The table lists phonon-limited electron mobility at 300 K, c-axis phonon-limited hole mobility at 300 K and effective hole mass for 11 crystals that contain magnesium, calculated with r2SCAN in VASP. The mobility also draws on other calculations: HSE06 bands from VASP, and GGA electron–phonon couplings from Quantum ESPRESSO.

| crystal | electron mobility at 300 K (cm²/(V s)) | c-axis phonon-limited hole mobility at 300 K (cm²/(V s)) | hole mass (mₑ) |
|---|---|---|---|
| MgSnPbS3 (P3m1) | 79.0 | 273 | 0.24 |
| SrMgTe2 (R-3m) | 74.9 | 90 | 0.34 |
| MgZn2SeS2 (I-4m2) | 377.2 | 20 | 0.48 |
| SrMg2Sb2 (P-3m1) | 118.0 | 127 | 0.26 |
| Mg2TeSe (R-3m) | 176.4 | 7 | 0.35 |
| MgZnS2 (R3m) | 313.9 | 9 | 0.51 |
| MgZn2SeS2 (P3m1) | 382.6 | 1 | 0.41 |
| MgZnSe2 (R3m) | 474.5 | 19 | 0.38 |
| BaMg2Sb2 (P-3m1) | 95.8 | 107 | 0.27 |
| MgCdTe2 (P-4m2) | 550.4 | 47 | 0.34 |
| MgGeN2 (I-42d) | 775.1 | 82 | 0.59 |

- MgGeN2 has the highest phonon-limited electron mobility at 300 K in the table, 775.1 cm²/(V s). The lowest phonon-limited electron mobility at 300 K, 74.9 cm²/(V s), belongs to SrMgTe2.
- Where the effective hole mass is larger, the phonon-limited electron mobility at 300 K is mostly higher as well.
- Against this tendency, MgZnS2 has a larger effective hole mass than MgCdTe2 (0.51 mₑ against 0.34 mₑ) and still a lower phonon-limited electron mobility at 300 K (313.9 cm²/(V s) against 550.4 cm²/(V s)).